### Comparing Drude plasma energy and lattice parameter a across crystals of space group Pmm2 that contain nitrogen

This table gives calculated Drude plasma energy and lattice parameter a for 11 crystals of space group Pmm2 that contain nitrogen. All values come from r2SCAN calculations that we run in the unnamed plane-wave code.

```
crystal	Drude plasma energy (eV)	a (Å)
AlAsPN	3.88	3.312
HfNbN2	4.06	2.882
TaNbCN	4.59	2.863
TaWCN	1.76	2.855
TaMoCN	1.99	2.845
TiTaCN	3.79	2.794
WMoSiN	4.03	2.786
TiNbCN	3.80	2.786
TiNbN2	3.85	2.781
NbVCN	4.20	2.761
AlBPN	5.71	2.720
```

The lattice parameter a ranges from 2.720 Å for AlBPN up to 3.312 Å for AlAsPN. The lattice parameter a does not follow the Drude plasma energy in any clear way here.